We calculate the band gap and mean nearest-neighbour distance of 6 crystals of space group Fm-3m that contain sulfur with LDA in Quantum ESPRESSO 7.5 and collect the values in the table below. We obtain the mean atomic mass from the formula, not from the calculations.

| crystal | mean atomic mass (u) | band gap (eV) | mean nearest-neighbour distance (Å) |
|---|---|---|---|
| Ca2MgSO6 | 23.3 | 3.3 | 1.8607 |
| Sr2MgSO6 | 32.8 | 2.6 | 1.8972 |
| Ba2MgSO6 | 42.7 | 1.8 | 1.9501 |
| Ba2LaSbS6 | 72.8 | 0.2 | 2.6922 |
| Ba2ScSbS6 | 63.4 | 0.0 | 2.6513 |
| La2TiFeS6 | 57.4 | 0.0 | 2.3973 |

The order by mean nearest-neighbour distance and the order by mean atomic mass match completely. Along Ca2MgSO6 1.8607 Å, Sr2MgSO6 1.8972 Å, Ba2MgSO6 1.9501 Å, one element descends its group and the mean nearest-neighbour distance rises step by step.